Calculated mean nearest-neighbour distance, elastic constant C12, minimum optical phonon frequency and density of crystals of space group I4/mmm

Listed below are 6 crystals of space group I4/mmm together with their mean nearest-neighbour distance, elastic constant C12, minimum optical phonon frequency and density, as calculated in SIESTA at the WC level.

| crystal | mean nearest-neighbour distance (Å) | C12 (GPa) | min. optical phonon at Γ (cm⁻¹) | density (g/cm³) |
|---|---|---|---|---|
| Ti2N2O | 1.884 | 187.66 | 194.2 | 3.3 |
| Zr2N2O | 2.039 | 134.17 | 157.1 | 4.3 |
| BaLi2Se2 | 2.743 | 11.71 | 72.2 | 4.5 |
| Y2AuO4 | 2.178 | 181.52 | −160.6 | 7.8 |
| BaAu2Se2 | 2.916 | 45.30 | −31.6 | 9.5 |
| WSi2 | 2.605 | 118.10 | 258.1 | 9.9 |

- Of the crystals listed, Ti2N2O has the highest elastic constant C12 (187.66 GPa) and BaLi2Se2 the lowest (11.71 GPa).
- As a general trend, a crystal with a higher elastic constant C12 tends to have a smaller mean nearest-neighbour distance.
- The trend does not hold for Y2AuO4 and Zr2N2O. Although the elastic constant C12 of Y2AuO4 is higher (181.52 GPa against 134.17 GPa), its mean nearest-neighbour distance of 2.178 Å is larger than the 2.039 Å of Zr2N2O.
- The 3 crystals that contain oxygen have a mean elastic constant C12 of 167.78 GPa, the others a mean of 58.37 GPa.

A word on the signs in the table: any negative frequency should be read as imaginary, which tells us the structure is unstable in this form.